# Films with (11-20) faces: ionisation energy and minimum direct gap

The table lists the ionisation energy and minimum direct gap of 7 films with (11-20) faces, calculated with PBE+D3(BJ) in CP2K. Structure relaxation was done earlier, with r2SCAN.

```
crystal,crystal structure,film,ionisation energy (eV),minimum direct gap (eV)
AlGa4As5(11-20),R3m,6.0 Å,4.96,0.576
Cd2Hg2Te3Se(11-20),R3m,9.3 Å,5.16,1.115
Ga2SbAs(11-20),P3m1,8.4 Å,4.92,1.199
Cd3Hg2Se2S3(11-20),R3m,6.4 Å,5.51,1.322
AlGa2AsP2(11-20),P3m1,7.9 Å,5.44,1.528
Mg2Hg2SeS3(11-20),R3m,8.4 Å,6.06,1.661
MgSe(11-20),wurtzite,6.3 Å,6.00,2.793
```

The minimum direct gap mostly follows the ionisation energy. A crystal whose ionisation energy is higher usually also has a larger minimum direct gap. Compare AlGa4As5(11-20) and Ga2SbAs(11-20): the ionisation energy of AlGa4As5(11-20) is higher (4.96 eV against 4.92 eV), while its minimum direct gap of 0.576 eV is smaller than the 1.199 eV of Ga2SbAs(11-20). At the two ends of the minimum direct gap range are MgSe(11-20), with 2.793 eV, and AlGa4As5(11-20), with 0.576 eV.